For 9 films that contain tin, the mean nearest-neighbour distance, density of states near the Fermi level and work function were calculated with r2SCAN using the unnamed plane-wave code, and the results are collected in the following table.

```
crystal             crystal structure                     film  mean nearest-neighbour distance (Å)  DOS within 0.2 eV of the Fermi level (states/eV per atom)  work function (eV)
Ti5Sn2Sb8(101)                      –  11 Å, Sn at the surface                                2.788                                                      0.565                4.11
NiRuSiSn(100)                  Pmn2_1                    3.7 Å                                2.351                                                      0.554                4.73
La2Ni2Sn(100)                  P4/mbm                   11.2 Å                                2.666                                                      0.604                2.36
MgNi2Sn(110)                  Heusler                    6.5 Å                                2.557                                                      0.570                4.32
CuAg2Sn(100)                   Pmn2_1                    9.2 Å                                2.764                                                      0.229                4.48
ZrHfSn(10-10)                   P-62m                   20.0 Å                                2.912                                                      0.680                3.85
Mn5Al3Co10Sn2(110)                  –  10 Å, Sn at the surface                                2.422                                                      0.519                4.46
TaGe4Sn3(100)                       –  11 Å, Ta at the surface                                2.602                                                      0.455                4.17
InSn(010)                        Cmme                    9.3 Å                                3.191                                                      0.466                4.10
```

Sorting the crystals by mean nearest-neighbour distance reveals a general tendency for the work function to be smaller where the mean nearest-neighbour distance is larger. The trend does not hold for every pair. For Ti5Sn2Sb8(101) the mean nearest-neighbour distance is 2.788 Å, larger than the 2.666 Å of La2Ni2Sn(100), but the work function of Ti5Sn2Sb8(101) is 4.11 eV, which is larger than the 2.36 eV found for La2Ni2Sn(100). Among all entries, the largest mean nearest-neighbour distance is found for InSn(010) and the smallest mean nearest-neighbour distance for NiRuSiSn(100), with values of 3.191 Å and 2.351 Å respectively.